Here we collect the distance to the site's neighbours and density of states near the Fermi level of 6 point defects in crystals that contain boron. Every value was calculated with r2SCAN+rVV10, using the unnamed code.

```
crystal    crystal structure                      defect  mean distance to neighbours (Å)  DOS within 0.4 eV of the Fermi level (states/eV per atom)
NiB                     Cmcm                    8.33% Cu                           2.1905                                                      0.300
YB4                   P4/mbm  Ca-doped, cell of 40 atoms                           2.8206                                                      0.116
VB2                   P6/mmm  Ti-doped, cell of 24 atoms                           2.3072                                                      0.364
ThCr2B6                 Immm                     16.7% F                           2.1734                                                      0.341
WB2                 P6_3/mmc  Ta-doped, cell of 48 atoms                           2.3534                                                      0.249
Al4B4AsN7                 Pm                     14.3% C                           1.5057                                                      0.029
```

In this table, the distance to the site's neighbours and the density of states near the Fermi level show no clear relation to each other. The distance to the site's neighbours ranges from 1.5057 Å for Al4B4AsN7 with 14.3% C up to 2.8206 Å for Ca-doped YB4.